Mean nearest-neighbour distance, formation energy and density computed for a set of crystals of space group R3m that contain phosphorus

Using r2SCAN in VASP, we computed the mean nearest-neighbour distance, formation energy and density of 11 crystals of space group R3m that contain phosphorus. The table summarizes these results.

```
crystal	mean nearest-neighbour distance (Å)	formation energy (eV/atom)	density (g/cm³)
KPO3	1.7242	-2.216	2.38
Al5As2P3	2.3893	-0.694	2.93
Al3In2P5	2.3976	-0.568	3.44
AlGa4P5	2.3602	-0.566	3.77
AlGa2In2P5	2.4077	-0.467	4.08
AlGaIn2P4	2.4087	-0.467	4.07
Al2In3As3P2	2.4943	-0.465	4.54
Al5B2P7	2.1986	-0.442	2.46
In5Sb2P3	2.6257	-0.260	5.15
In4AsP2N	2.4257	-0.163	5.34
InBSbP	2.1981	0.029	5.27
```

Among these crystals, the formation energy is highest for InBSbP (0.029 eV/atom). It is lowest for KPO3 (-2.216 eV/atom). A higher formation energy usually goes with a higher density in this set. An exception appears for Al5B2P7 and AlGa4P5. Their formation energies are -0.442 eV/atom and -0.566 eV/atom, so the formation energy of Al5B2P7 is higher. Their densities are 2.46 g/cm³ and 3.77 g/cm³, so the density of Al5B2P7 is lower.